For this table we took 6 films with (100) faces that contain oxygen and ran r2SCAN+rVV10 calculations in VASP 6.6.1 to get their minimum direct gap and electron affinity. The geometries came from an earlier relaxation with PBEsol.

| crystal | crystal structure | film | minimum direct gap (eV) | electron affinity (eV) |
|---|---|---|---|---|
| HfTiO4(100) | I-4m2 | 7.8 Å | 3.76 | 3.715 |
| TiO2(100) | C2/m | 11.7 Å | 3.43 | 4.617 |
| SnO2(100) | rutile | 11.9 Å | 2.07 | 6.459 |
| SiO2(100) | rutile | 4.2 Å | 5.48 | 3.915 |
| ZrO2(100) | P4_2/nmc | 9.0 Å | 3.55 | 1.877 |
| SnSiO4(100) | P-42_1m | 4.5 Å | 3.26 | 5.143 |

When we lined up electron affinity against minimum direct gap, the crystals with a larger electron affinity mostly had a smaller minimum direct gap, though not in every case. An exception we marked was SiO2(100). Its electron affinity of 3.915 eV was larger than the 1.877 eV of ZrO2(100), but its minimum direct gap of 5.48 eV came out larger than the 3.55 eV of ZrO2(100). The largest minimum direct gap in the table belonged to SiO2(100) (5.48 eV), and the smallest minimum direct gap belonged to SnO2(100) (2.07 eV).